## Table of minimum direct gap and electron affinity for films with (11-20) faces that contain nitrogen

For 7 films with (11-20) faces that contain nitrogen, minimum direct gap and electron affinity were calculated with HSE06 in VASP 6.6.1 and are tabulated below.

```
crystal        crystal structure   film  minimum direct gap (eV)  electron affinity (eV)
MgCN2(11-20)            P6_3/mmc  8.1 Å                    4.348                   1.648
AlBN2(11-20)                 R3m  4.3 Å                    2.340                   3.210
AlBPN(11-20)                P3m1  6.3 Å                    2.759                   3.006
Hf2CN4(11-20)              P-3m1  3.5 Å                    2.683                   2.797
ScBN2(11-20)                P3m1  4.6 Å                    2.223                   1.507
Mg3N2(11-20)                R-3c  5.4 Å                    1.011                   2.200
GaBN2(11-20)                P3m1  4.3 Å                    2.811                   3.107
```

Here the electron affinity and the minimum direct gap are not clearly related.